Calculated density, bulk modulus and band gap of crystals of three elements

The table below lists the density, bulk modulus and band gap of 6 crystals of three elements, which I calculated with PBE+D3(BJ) in VASP 6.6.1. Note on the mean atomic mass: it follows from the formula and does not depend on the calculations.

```
crystal	structure	density (g/cm³)	bulk modulus (GPa)	mean atomic mass (u)	band gap (eV)
PtAsBr	P3m1	8.8	37.7	117	0.00
ZrPtSe4	P2/m	7.5	40.8	100	0.00
Sr3PbO	Pm-3m	5.9	44.9	97	0.00
ZnSiN2	P3m1	4.8	179.9	30	0.73
Be2Br3Cl	Cm	3.2	10.5	49	5.51
B2PN	C2/m	2.3	95.7	17	0.35
```

As a rule, though with some exceptions, I find a smaller band gap for crystals whose density is higher. For ZnSiN2 and B2PN, the trend is reversed: ZnSiN2 has the higher density of the two (4.8 g/cm³ and 2.3 g/cm³), but the band gap of ZnSiN2 (0.73 eV) is larger than that of B2PN (0.35 eV). Measured band gaps are usually larger than those obtained with PBE+D3(BJ).